The table below lists the Young's modulus, volume per atom and formation energy of 12 crystals of space group Pm, calculated with PET-OMat-S in UPET.

| crystal | Young's modulus (GPa) | volume per atom (Å³) | formation energy (eV/atom) |
|---|---|---|---|
| Ta5Nb2WC6 | 281 | 12.360 | -0.47 |
| HfTiNb2Si4 | 260 | 15.744 | -0.70 |
| MnCo2Ni6Pd3 | 197 | 12.267 | -0.01 |
| Co3PtGe4 | 168 | 14.194 | -0.28 |
| Ni3IrSi2Ge2 | 167 | 13.573 | -0.42 |
| CoPd3B4 | 155 | 9.993 | -0.05 |
| Ta2PtWSi3Ge | 139 | 15.485 | -0.17 |
| HfSi2GeSn2N8 | 135 | 14.013 | -0.49 |
| Zr3TiAl3Sn | 129 | 19.369 | -0.40 |
| Cu5Au3Sn8 | 69 | 21.072 | -0.10 |
| AlIn2SbN2 | 60 | 19.788 | -0.10 |
| GaInSbN | 36 | 23.158 | 0.08 |

Crystals with a larger volume per atom tend to have a lower Young's modulus, although the trend is not perfect. Compare HfTiNb2Si4 with CoPd3B4: HfTiNb2Si4 has the larger volume per atom (15.744 Å³ against 9.993 Å³) but the higher Young's modulus (260 GPa against 155 GPa). Compare HfTiNb2Si4 and Ta2PtWSi3Ge. Their volumes per atom are close, 15.744 Å³ and 15.485 Å³, yet their Young's moduli are not: 260 GPa for HfTiNb2Si4 against 139 GPa for Ta2PtWSi3Ge.